**Computed Fermi velocity and density of states near the Fermi level of selected crystals of three elements**

For 19 crystals of three elements, we calculated the Fermi velocity and density of states near the Fermi level with PBEsol, using FLEUR, and collect the results in the following table. The geometries entering these calculations come from a prior relaxation with r2SCAN.

```
crystal  structure  mean Fermi velocity (×10⁵ m/s)  DOS within 0.2 eV of the Fermi level (states/eV per atom)
MgTi2Ga      I-4m2                             1.8                                                      1.275
AlRu2W     Heusler                             2.4                                                      1.172
NbCo2Rh     P4/mmm                             3.1                                                      0.876
AlGaRu2     P4/mmm                             4.5                                                      0.823
HfMo2N        Cmmm                             3.5                                                      0.793
Fe2RuSn      F-43m                             3.1                                                      0.668
Ti2SiGe       Cmmm                             3.2                                                      0.621
ZrTiC          R3m                             3.2                                                      0.558
MgNi2Sn    Heusler                             6.4                                                      0.502
Ti2GaN         R3m                             3.4                                                      0.464
NbW2Mo          Pm                             7.5                                                      0.427
HfTi2N        Cmmm                             3.6                                                      0.423
Al2PtRh     P4/mmm                             5.8                                                      0.405
LiAl2Rh    Heusler                             8.2                                                      0.371
InAgSe2       R-3m                             4.1                                                      0.344
ZrTiN2       P-6m2                             4.2                                                      0.287
TaNbN2       P-3m1                             4.2                                                      0.281
AlFeCo2    Heusler                             6.1                                                      0.275
GeSnPb2      P-4m2                             6.9                                                      0.210
```

Looking down the table, one sees that the Fermi velocity mostly runs opposite to the density of states near the Fermi level: crystals with a higher density of states near the Fermi level usually have a lower Fermi velocity. AlGaRu2 is an exception to this trend: its density of states near the Fermi level is higher than that of Ti2GaN (0.823 states/eV per atom against 0.464 states/eV per atom), yet its Fermi velocity is higher (4.5 ×10⁵ m/s against 3.4 ×10⁵ m/s). For the 6 crystals that contain titanium, the mean Fermi velocity comes to 3.2 ×10⁵ m/s. The other crystals give a mean of 5.1 ×10⁵ m/s. Of all entries, LiAl2Rh shows the highest Fermi velocity, at 8.2 ×10⁵ m/s, while MgTi2Ga shows the lowest Fermi velocity, at 1.8 ×10⁵ m/s. NbW2Mo and HfTi2N have nearly the same density of states near the Fermi level (0.427 states/eV per atom and 0.423 states/eV per atom), but their Fermi velocity differs clearly: 7.5 ×10⁵ m/s for NbW2Mo and 3.6 ×10⁵ m/s for HfTi2N.